# Results for crystals of space group P-3m1: mean nearest-neighbour distance, minimum optical phonon frequency, density of states near the Fermi level and formation energy

I've put the mean nearest-neighbour distance, minimum optical phonon frequency, density of states near the Fermi level and formation energy of 6 crystals of space group P-3m1 into the table below. The figures come from rev-vdW-DF2 calculations run in CP2K.

```
crystal    mean nearest-neighbour distance (Å)  min. optical phonon at Γ (cm⁻¹)  DOS within 0.2 eV of the Fermi level (states/eV per atom)  formation energy (eV/atom)
Nb2SnS6                                  2.521                            30.17                                                        0.5                      -0.937
Zr3C2                                    2.280                           122.65                                                        0.5                      -0.838
HfTaN2                                   2.246                           123.54                                                        0.4                      -1.361
Cd3Pd2                                   2.765                            83.12                                                        0.4                      -0.270
TaNbN2                                   2.220                           172.44                                                        0.3                      -1.192
Ge2Sb2Te5                                3.038                            32.40                                                        0.1                      -0.132
```

TaNbN2 has the highest minimum optical phonon frequency in the table, at 172.44 cm⁻¹, and Nb2SnS6 the lowest, at 30.17 cm⁻¹. On the whole, crystals with a larger mean nearest-neighbour distance have a lower minimum optical phonon frequency, though not without exceptions. The trend breaks down for Cd3Pd2 and Nb2SnS6. Although Cd3Pd2 has the larger mean nearest-neighbour distance of the two (2.765 Å and 2.521 Å), its minimum optical phonon frequency is higher than that of Nb2SnS6 (83.12 cm⁻¹ and 30.17 cm⁻¹).